In this example we computed the bulk modulus and longitudinal speed of sound of 10 crystals of space group Amm2. Every calculation used PET-OMAD-S+D3(BJ) and was run in UPET.

```
crystal      bulk modulus (GPa)  longitudinal speed of sound (km/s)
Sc2Al3GaN6                  235                                 9.9
Al2B2AsP3                   111                                 7.6
Al4AsP3                      83                                 7.0
Al4As3P                      77                                 6.0
Ga4As3P                      74                                 4.9
Ga4In4As3P5                  70                                 4.8
In4As3P                      62                                 4.2
AlGa3BiAs3                   61                                 4.1
Al8Sb6AsP                    60                                 4.9
MgZnCd2Se4                   56                                 3.9
```

Of all the crystals, Sc2Al3GaN6 had the highest bulk modulus (235 GPa), while MgZnCd2Se4 had the lowest (56 GPa). The longitudinal speed of sound and the bulk modulus tended to move together. Crystals whose longitudinal speed of sound was higher mostly had a bulk modulus that was higher. The trend breaks for Al8Sb6AsP and In4As3P. Although the longitudinal speed of sound of Al8Sb6AsP is higher (4.9 km/s, compared with 4.2 km/s for In4As3P), the bulk modulus of Al8Sb6AsP is lower (60 GPa, compared with 62 GPa). We then looked at a series in which one element moved down its group while the rest stayed the same: Al4As3P 77 GPa, Ga4As3P 74 GPa, In4As3P 62 GPa. Here the bulk modulus fell each time.